## Crystals that contain platinum and their calculated densities of states near the Fermi level

For 8 crystals that contain platinum, the table gives the densities of states near the Fermi level as obtained from MS2 calculations carried out with VASP. The geometries entering these calculations come from an earlier relaxation with PBEsol. No calculation enters the mean atomic mass. It follows from the formula of each crystal.

```json
[
  {"crystal": "LaPt2GeSn (Pmm2)", "DOS within 0.2 eV of the Fermi level (states/eV per atom)": 0.532, "mean atomic mass (u)": 144.08},
  {"crystal": "LaPt2SiGe (Pmm2)", "DOS within 0.2 eV of the Fermi level (states/eV per atom)": 0.516, "mean atomic mass (u)": 125.96},
  {"crystal": "CoPd2PtSi4 (Pm)", "DOS within 0.2 eV of the Fermi level (states/eV per atom)": 0.232, "mean atomic mass (u)": 72.40},
  {"crystal": "Fe2Co3Pt3 (P4mm)", "DOS within 0.2 eV of the Fermi level (states/eV per atom)": 0.680, "mean atomic mass (u)": 109.22},
  {"crystal": "Fe5Co4Pt (P4/mmm)", "DOS within 0.2 eV of the Fermi level (states/eV per atom)": 0.548, "mean atomic mass (u)": 71.00},
  {"crystal": "YZnPt (I4mm)", "DOS within 0.2 eV of the Fermi level (states/eV per atom)": 0.431, "mean atomic mass (u)": 116.46},
  {"crystal": "Ni2Pd3PtSi3 (Amm2)", "DOS within 0.2 eV of the Fermi level (states/eV per atom)": 0.207, "mean atomic mass (u)": 79.55},
  {"crystal": "LaPtSn (P-62m)", "DOS within 0.2 eV of the Fermi level (states/eV per atom)": 0.281, "mean atomic mass (u)": 150.90}
]
```

Of the crystals listed, Fe2Co3Pt3 has the highest density of states near the Fermi level, 0.680 states/eV per atom, and Ni2Pd3PtSi3 the lowest, 0.207 states/eV per atom. The mean atomic mass does not follow the density of states near the Fermi level in any recognisable way here.

Not all of these crystals are necessarily possible to make, and calculations like these do not settle the matter. Some of them exist only on paper.